Calculated work function and mean nearest-neighbour distance of single layers

The table below lists the work function and mean nearest-neighbour distance of 9 single layers. All values were calculated with LDA in GPAW 26.7.0.

<table>
<tr><th>crystal</th><th>work function (eV)</th><th>mean nearest-neighbour distance (Å)</th></tr>
<tr><td>VIN</td><td>4.04</td><td>2.21</td></tr>
<tr><td>Ga</td><td>4.28</td><td>2.61</td></tr>
<tr><td>ReWSe4</td><td>4.43</td><td>2.49</td></tr>
<tr><td>ReMoSe4</td><td>4.51</td><td>2.48</td></tr>
<tr><td>ReTeSe</td><td>4.53</td><td>2.56</td></tr>
<tr><td>Fe2SeS</td><td>4.76</td><td>2.16</td></tr>
<tr><td>NbWTe2S2</td><td>5.17</td><td>2.50</td></tr>
<tr><td>Ti2Te2SeS</td><td>5.20</td><td>2.53</td></tr>
<tr><td>Ti2Se3S</td><td>5.60</td><td>2.44</td></tr>
</table>

The mean nearest-neighbour distance does not follow the work function in any clear way across this set. At the upper end of the mean nearest-neighbour distance values is Ga, with 2.61 Å. At the lower end is Fe2SeS, with 2.16 Å.